The 10 crystals of space group Cmmm in the table below were calculated with PBE in ABINIT 10.8.3, and for each we give the density, density of states near the Fermi level and mean nearest-neighbour distance.

| crystal | density (g/cm³) | DOS within 0.2 eV of the Fermi level (states/eV per atom) | mean nearest-neighbour distance (Å) |
|---|---|---|---|
| ZrTiSi2 | 4.937 | 0.556 | 2.6488 |
| NbMo | 9.320 | 0.631 | 2.7810 |
| NbMo3 | 9.685 | 0.512 | 2.7294 |
| AgMo3 | 10.107 | 0.690 | 2.7149 |
| AgMo | 10.261 | 0.733 | 2.6646 |
| WMo | 14.536 | 0.535 | 2.7434 |
| NbW5 | 17.075 | 0.430 | 2.7506 |
| W5Mo | 17.459 | 0.501 | 2.7515 |
| TaW | 17.793 | 0.765 | 2.7946 |
| ReW | 19.712 | 0.843 | 2.7170 |

The density of states near the Fermi level ranges from 0.430 states/eV per atom for NbW5 to 0.843 states/eV per atom for ReW. The density of states near the Fermi level and the density vary largely independently of each other across the table.

As usual for PBE, the calculated volumes are slightly larger than measured, and the densities correspondingly slightly lower.